We calculated the elastic constant C11, elastic constant C33 and Debye temperature of 14 crystals that contain cadmium with PBEsol, using VASP, and the results are listed below.

| crystal | structure | C11 (GPa) | C33 (GPa) | elastic Debye temperature (K) |
|---|---|---|---|---|
| Zn3CdO4 | I-42m | 157 | 149.3 | 330 |
| SrCdF4 | P4/nmm | 129 | 155.3 | 318 |
| K2ZnCdP2 | P-6m2 | 109 | 40.7 | 297 |
| Cd2Rh | P4/mmm | 186 | 182.1 | 278 |
| Sr2CdSe2F2 | P-4m2 | 106 | 75.5 | 273 |
| GaCdAsSe | R3m | 96 | 119.5 | 250 |
| MgCd2SeS2 | P3m1 | 84 | 89.3 | 225 |
| ZnCdSe2 | R3m | 87 | 102.5 | 218 |
| ZnBeCdTe3 | P3m1 | 78 | 99.1 | 216 |
| In2CdS4 | I-4 | 41 | 44.2 | 216 |
| RbCdP | P4/nmm | 70 | 37.1 | 212 |
| Cd2SeS | I-42d | 69 | 69.2 | 198 |
| CdSe3C | R-3c | 84 | 45.1 | 196 |
| Cd2TeSe | P3m1 | 66 | 75.6 | 167 |

- Crystals with a higher Debye temperature tend to have a higher elastic constant C11 as well, though not in every case.
- An example that breaks the pattern: In2CdS4 (Debye temperature 216 K, elastic constant C11 41 GPa) and CdSe3C (Debye temperature 196 K, elastic constant C11 84 GPa). Although the Debye temperature of In2CdS4 is higher, its elastic constant C11 is lower.
- The highest Debye temperature in the table belongs to Zn3CdO4 (330 K). The lowest Debye temperature belongs to Cd2TeSe (167 K).